For 13 single layers that contain sulfur, I ran TPSS calculations in VASP 6.6.1 and collected the mean nearest-neighbour distance and band gap in the table below.

```
crystal      mean nearest-neighbour distance (Å)  band gap (eV)
BiSb3Te4SeS                                2.955          0.721
MoSeS                                      2.459          1.637
Sb2S3                                      2.721          0.751
WSeS                                       2.458          1.782
BiSb3Te4S2                                 2.939          0.807
Sn3Se2S4                                   2.613          1.395
Sn3Te2S4                                   2.654          0.869
Ge2Sb2S5                                   2.692          0.660
WMoTeSeS2                                  2.491          1.398
Ge2Bi2S5                                   2.733          0.766
GaInS2                                     2.453          2.035
WMoSeS3                                    2.434          1.745
Sn3TeSeS4                                  2.633          1.076
```

WMoSeS3 sits at the low end with a mean nearest-neighbour distance of 2.434 Å, and BiSb3Te4SeS at the high end with 2.955 Å. The band gap and the mean nearest-neighbour distance tend to move in opposite directions in this table. BiSb3Te4S2 has a larger band gap than Ge2Sb2S5 (0.807 eV vs. 0.660 eV), yet the mean nearest-neighbour distance of BiSb3Te4S2 is larger: 2.939 Å vs. 2.692 Å.